**Densities of crystals of space group P4/mmm that contain ruthenium**

The table below collects the densities for 8 crystals of space group P4/mmm that contain ruthenium, computed with PET-MAD-S 1.6 in UPET. Unlike the other columns, the mean atomic mass follows from the formula alone.

| crystal | mean atomic mass (u) | density (g/cm³) |
|---|---|---|
| Al2Ru | 52 | 5.16 |
| Ga2Ru | 80 | 7.93 |
| In2Ru | 110 | 8.59 |
| Nb2RuMo | 96 | 9.73 |
| Ti2TaNbRu4 | 97 | 10.50 |
| TaNb2Ru9 | 106 | 12.14 |
| HgRu2Si | 108 | 12.27 |
| Ta2NbRu3 | 126 | 13.20 |

As a rough rule in this table, a higher density goes along with a higher mean atomic mass, with some exceptions. Take Ti2TaNbRu4 and In2Ru, though. The density of Ti2TaNbRu4 is higher, 10.50 g/cm³ to 8.59 g/cm³, but its mean atomic mass, at 97 u, is lower than the 110 u of In2Ru. The heavier atoms of In2Ru would push its density up, but they take up more room, 21.30 Å³ per atom against 15.30 Å³ for Ti2TaNbRu4. Density is mean atomic mass over volume per atom, so In2Ru ends up less dense.